Calculated change in volume per atom and density of states near the Fermi level for point defects in crystals that contain tellurium

Each row is one of 12 point defects in crystals that contain tellurium. The change in volume per atom and density of states near the Fermi level come from calculations with PBEsol. The program was VASP 6.6.1.

```
crystal   crystal structure                      defect  change in volume (%)  DOS within 0.4 eV of the Fermi level (states/eV per atom)
ScTe               P6_3/mmc                       25% W                -2.737                                                       0.70
Te                   P4/mmm                    6.25% Se                -1.446                                                       0.53
Rh3Te2                 Cmcm                      25% Br                -1.310                                                       0.72
AlAgTe2                  Pm  Pt-doped, cell of 32 atoms                -0.809                                                       0.45
MnCoTe         half-Heusler  Fe-doped, cell of 24 atoms                -0.172                                                       0.46
PdPtTeS                Pmm2                      25% Sb                 0.007                                                       0.36
PtTe                   R-3m  Ga-doped, cell of 28 atoms                 0.067                                                       0.46
PdTe              NiAs type  Ag-doped, cell of 32 atoms                 0.916                                                       0.50
PdPtTe2                Pmmm                    12.5% Ag                 1.142                                                       0.24
PdTeSe                 P3m1                       25% I                 1.578                                                       0.48
CuBiTeO              P4/nmm                       25% N                 2.520                                                       0.22
TlCu2Te2             I4/mmm  Cd-doped, cell of 25 atoms                 2.936                                                       0.34
```

Cd-doped TlCu2Te2 has the largest change in volume per atom in the table, at 2.936 %. ScTe with 25% W has the smallest change in volume per atom, at -2.737 %. On the whole, a crystal with a higher density of states near the Fermi level has a smaller change in volume per atom. This is a tendency, not a law. Compare Ag-doped PdTe and Pt-doped AlAgTe2. Ag-doped PdTe has the higher density of states near the Fermi level, 0.50 states/eV per atom against 0.45 states/eV per atom. But its change in volume per atom, 0.916 %, is larger than the -0.809 % of Pt-doped AlAgTe2.